Point defects in crystals that contain cobalt compared by change in volume per atom and maximum atomic spin moment

Each row is one of 10 point defects in crystals that contain cobalt. The columns give change in volume per atom and maximum atomic spin moment. Every value was calculated with PBE, using VASP.

| crystal | crystal structure | defect | change in volume (%) | max. spin moment of an atom (μB) |
|---|---|---|---|---|
| FeCo2Sn3 | Pmma | 8.33% Ge | -1.76 | 1.67 |
| Al2CoMo | P4/mmm | Rh-doped, cell of 32 atoms | -0.55 | 0.47 |
| AlCo | P4/mmm | Fe-doped, −0.5% biaxial strain in the (001) plane, cell of 32 atoms | 0.21 | 2.81 |
| Co | P6_3/mmc | 2.78% Fe | 0.35 | 2.59 |
| CoTe2 | Pnnm | 12.5% Ni | 0.51 | 0.00 |
| Fe4Co3Ni | Im-3m | Zn-doped, cell of 32 atoms | 0.51 | 2.75 |
| Al3CoNiRu | P3m1 | 16.7% Pd | 0.56 | 0.13 |
| TiCrCo4 | F-43m | Zr-doped, cell of 24 atoms | 2.64 | 2.74 |
| NbCo3 | P4/mmm | 16.7% Pt, −2% biaxial strain in the (001) plane | 3.54 | 0.62 |
| Fe3CoB4 | Pm | 12.5% P | 4.42 | 1.14 |

There is no clear pattern between the maximum atomic spin moment and the change in volume per atom in this data. The largest change in volume per atom belongs to Fe3CoB4 with 12.5% P, at 4.42 %. The smallest belongs to FeCo2Sn3 with 8.33% Ge, at -1.76 %.